## Calculated volume per atom and minimum direct gap of crystals that contain bismuth

Below you will find 15 crystals that contain bismuth, together with their volume per atom and minimum direct gap. These numbers were calculated using CP2K 2026.2 and optB88-vdW. Unlike the other columns, the mean atomic mass is simply worked out from the formula of each crystal.

```
crystal              mean atomic mass (u)  volume per atom (Å³)  minimum direct gap (eV)
Cs2AgBiCl6 (Fm-3m)                  79.54                  32.1                    2.687
BiSbTeSe2 (R3m)                    123.26                  31.3                    0.375
KCaBi (P4/nmm)                      96.05                  40.8                    1.185
Sr2TaBiO6 (R-3)                     66.12                  15.0                    2.565
LuBi2ClO4 (P4/mmm)                  86.55                  17.1                    1.422
Ca2TaBiO6 (I4/m)                    56.61                  14.3                    2.737
Bi2TeO2 (R3m)                      115.51                  22.6                    0.586
Ge2Bi2Te5 (Cm)                     133.47                  34.8                    0.311
CaScBiTe2Se2 (P2/m)                101.02                  30.4                    0.967
CuBiSeCl2 (Cmcm)                    84.48                  23.9                    0.671
CuBiTeCl2 (Cmcm)                    94.21                  26.7                    1.168
Ge2BiAsTe5 (P3m1)                  118.57                  30.9                    0.344
BiSbTe2Se (R3m)                    132.98                  33.7                    0.157
AuBiNF (P3m1)                      109.74                  19.4                    0.782
BiSCl (Pnma)                        92.16                  26.8                    1.833
```

The minimum direct gap ranges from 0.157 eV for BiSbTe2Se up to 2.737 eV for Ca2TaBiO6. The mean atomic mass and the minimum direct gap tend to move in opposite directions in this table, although not without exception. Not every pair follows this. The minimum direct gap of KCaBi (1.185 eV) is larger than that of CuBiSeCl2 (0.671 eV), even though KCaBi has a higher mean atomic mass, 96.05 u against 84.48 u.